### Mean nearest-neighbour distance and surface energy for a set of films with (001) faces

Each of the 8 films with (001) faces in the table was calculated with SevenNet-0 using SevenNet, and the columns give their mean nearest-neighbour distance and surface energy.

```
crystal,crystal structure,film,mean nearest-neighbour distance (Å),surface energy (J/m²)
TiAl2(001),Cmcm,5.6 Å,2.702,1.4
NaTmO2(001),I4_1/amd,5.1 Å,2.206,0.8
MgTi2O5(001),Cmcm,5.0 Å,1.827,1.1
TiN(001),rock salt,10.5 Å,2.094,1.5
Ta(001),bcc,11.5 Å,2.835,2.7
HfO2(001),rutile,11.3 Å,2.018,1.8
CdO(001),rock salt,16.5 Å,2.379,0.5
RuS2(001),Pa-3,11.2 Å,2.233,0.5
```

Of the crystals listed, Ta(001) has the largest mean nearest-neighbour distance, 2.835 Å, and MgTi2O5(001) the smallest, 1.827 Å. The mean nearest-neighbour distance does not follow the surface energy in any recognisable way here.